For 9 crystals that contain tin, the density and mean nearest-neighbour distance were calculated at the HSE06 level using the unnamed code. The results are collected in the following table. The mean atomic mass is not a result of the calculations. It follows directly from the chemical formula.

| crystal | density (g/cm³) | mean atomic mass (u) | mean nearest-neighbour distance (Å) |
|---|---|---|---|
| CoAuSn (I4/mmm) | 12.228 | 124.9 | 2.6491 |
| LaSnO (P4/nmm) | 6.501 | 91.2 | 2.6158 |
| Cu3Sn (Pmmn) | 8.908 | 77.3 | 2.6596 |
| BaSn2 (Pnma) | 5.611 | 124.9 | 3.1645 |
| TiSnO4 (P2_12_12_1) | 5.486 | 38.4 | 1.9405 |
| AgPd2Sn (Heusler) | 10.911 | 109.9 | 2.7900 |
| CuAgSn (R-3m) | 8.192 | 96.7 | 2.6232 |
| Sn4Se5S3 (Cm) | 5.182 | 80.5 | 2.6302 |
| V3Sn (Pm-3n) | 7.616 | 67.9 | 2.5277 |

At one end of the mean nearest-neighbour distance range stands BaSn2 with 3.1645 Å. At the other end stands TiSnO4 with 1.9405 Å. In general, the larger the mean nearest-neighbour distance, the higher the mean atomic mass, although the trend is not strict. The trend does not hold for every pair. Cu3Sn has the larger mean nearest-neighbour distance (2.6596 Å against 2.6232 Å), yet its mean atomic mass is lower than that of CuAgSn (77.3 u against 96.7 u). With mean nearest-neighbour distance values of 2.6491 Å and 2.6302 Å, CoAuSn and Sn4Se5S3 are almost equal in this respect. Their mean atomic masses, 124.9 u and 80.5 u, differ clearly.